## Results for sheets that contain bismuth: ionisation energy, electron affinity and band gap

The ionisation energy, electron affinity and band gap shown here for 12 sheets that contain bismuth come from r2SCAN+D3(BJ) calculations run in VASP 6.6.1.

| crystal | form | ionisation energy (eV) | electron affinity (eV) | band gap (eV) |
|---|---|---|---|---|
| Bi2Se3 | 3 layers | 5.795 | 5.042 | 0.8 |
| BiSb3Se6 | single layer | 5.690 | 4.836 | 0.9 |
| BiBrO | 3 layers | 7.427 | 4.804 | 2.6 |
| Bi2TeSe2 | single layer | 6.163 | 4.682 | 1.5 |
| Bi2Sb2Te5Se | 2 layers | 5.113 | 4.481 | 0.6 |
| BiSbTe2Se | 3 layers | 5.019 | 4.465 | 0.6 |
| Bi2Te3 | 3 layers | 5.204 | 4.391 | 0.8 |
| Bi2Sb4Te9 | single layer | 5.228 | 4.259 | 1.0 |
| SrBiS2F | single layer | 5.274 | 4.148 | 1.1 |
| LuBiS2O | 2 layers | 4.897 | 4.124 | 0.8 |
| BiSbI6 | 3 layers | 6.285 | 3.988 | 2.3 |
| MnBi2Te4 | 2 layers | 4.963 | 3.985 | 1.0 |

On the whole, a larger band gap goes along with a higher ionisation energy in this table. MnBi2Te4 doesn't follow this tendency: its band gap is larger than that of Bi2Se3 (1.0 eV against 0.8 eV), yet its ionisation energy is lower (4.963 eV against 5.795 eV).